The following 9 point defects in crystals that contain hafnium are listed with their distance to the site's neighbours, density of states near the Fermi level and change in volume per atom, as calculated in Quantum ESPRESSO with PBEsol.

| crystal | crystal structure | defect | mean distance to neighbours (Å) | DOS within 0.4 eV of the Fermi level (states/eV per atom) | change in volume (%) |
|---|---|---|---|---|---|
| Zr2Hf3N5 | Immm | 20% C | 2.2686 | 0.29 | 1.63 |
| HfTi3N4 | R-3m | Pb-doped, cell of 32 atoms | 2.3348 | 0.42 | 4.64 |
| Hf4Nb2CN5 | P-3m1 | 20% O | 2.2783 | 0.29 | 0.26 |
| HfTiN2 | C2/m | 25% W | 2.1888 | 0.37 | -2.11 |
| Hf2S | P6_3/mmc | I-doped, cell of 24 atoms | 2.7886 | 0.52 | 2.46 |
| HfMo2 | cubic Laves | 12.5% Sc | 3.1444 | 0.62 | -0.08 |
| HfGe2 | Cmcm | 25% Bi | 2.9761 | 0.46 | 14.34 |
| HfTiBN | R3m | 14.3% C | 2.2256 | 0.25 | 0.44 |
| ZrHfN2 | P-6m2 | 12.5% P | 2.5829 | 0.26 | 5.99 |

The table shows a tendency toward a larger distance to the site's neighbours in crystals with a higher density of states near the Fermi level. One exception: HfTiN2 with 25% W, with density of states near the Fermi level 0.37 states/eV per atom, has a distance to the site's neighbours of 2.1888 Å, while ZrHfN2 with 12.5% P, with density of states near the Fermi level 0.26 states/eV per atom, has 2.5829 Å. So HfTiN2 with 25% W has the higher density of states near the Fermi level but its distance to the site's neighbours is smaller. Of the crystals listed, HfMo2 with 12.5% Sc has the highest density of states near the Fermi level and HfTiBN with 14.3% C the lowest.